### Density and density of states near the Fermi level across crystals of space group P6/mmm

For 11 crystals of space group P6/mmm, rev-vdW-DF2 calculations in CP2K yield the density and density of states near the Fermi level shown in the table. Unlike the other columns, the mean atomic mass follows from the formula rather than from the calculations.

```
crystal  density (g/cm³)  DOS within 0.2 eV of the Fermi level (states/eV per atom)  mean atomic mass (u)
Ti                  4.73                                                       1.00                 47.87
ZrB2                6.06                                                       0.10                 37.61
LaGa2               6.45                                                       0.51                 92.79
Zr                  6.58                                                       1.02                 91.22
MoB2                7.37                                                       0.50                 39.19
SrAg5               7.93                                                       0.41                104.50
LaAg2               7.96                                                       0.91                118.22
SrPd5               9.12                                                       0.97                103.29
BaPb5               9.36                                                       0.49                195.55
TaB2               12.30                                                       0.34                 67.52
Ta                 16.38                                                       1.05                180.95
```

- Ta has the highest density in the table, at 16.38 g/cm³, and Ti the lowest, at 4.73 g/cm³.
- A higher density usually goes with a higher mean atomic mass in this set.
- Compare TaB2 and SrAg5. The density of TaB2 is higher, 12.30 g/cm³ against 7.93 g/cm³, yet its mean atomic mass of 67.52 u is lower than the 104.50 u of SrAg5.
- The atoms of SrAg5 are heavier than those of TaB2, yet SrAg5 has the lower density. Its volume per atom of 21.872 Å³ against 9.114 Å³ for TaB2 explains this, because density is mean atomic mass over volume per atom.